Results for work function and mean nearest-neighbour distance of films that contain zinc

The table lists the work function and mean nearest-neighbour distance of 9 films that contain zinc, as calculated with r2SCAN in VASP.

```
crystal        crystal structure    film  work function (eV)  mean nearest-neighbour distance (Å)
ScZn(110)              CsCl type  14.0 Å                3.91                               2.8693
ZnNi(110)                 P4/mmm   7.5 Å                4.54                               2.4501
Zn2C(001)               P4_2/mnm   8.2 Å                4.56                               1.9638
Na6ZnGe2(010)               C2/m   5.2 Å                2.25                               2.6894
ZnAsS(010)                  Pnma   5.5 Å                5.01                               2.3342
MgZn2(001)                  C2/c   7.2 Å                3.86                               2.7323
ZnGeN2(10-10)               R-3m   5.1 Å                5.49                               1.9208
ZnRu2Ge(110)              P4/mmm   6.3 Å                4.71                               2.5424
ZnAl4Ni(100)                I422   9.1 Å                4.23                               2.4161
```

A tendency is seen for the work function to fall as the mean nearest-neighbour distance rises: a larger mean nearest-neighbour distance mostly goes with a smaller work function. An exception is found in ScZn(110) and Na6ZnGe2(010): the mean nearest-neighbour distance of ScZn(110) is larger (2.8693 Å against 2.6894 Å), yet its work function is larger (3.91 eV against 2.25 eV).

ZnRu2Ge(110) and ZnAl4Ni(100) also depart from the tendency. Although a larger mean nearest-neighbour distance is obtained for ZnRu2Ge(110) (2.5424 Å, compared with 2.4161 Å for ZnAl4Ni(100)), its work function of 4.71 eV is larger than the 4.23 eV found for ZnAl4Ni(100). For ZnGeN2(10-10) a work function of 5.49 eV was obtained, the largest in the set, and for Na6ZnGe2(010) one of 2.25 eV, the smallest.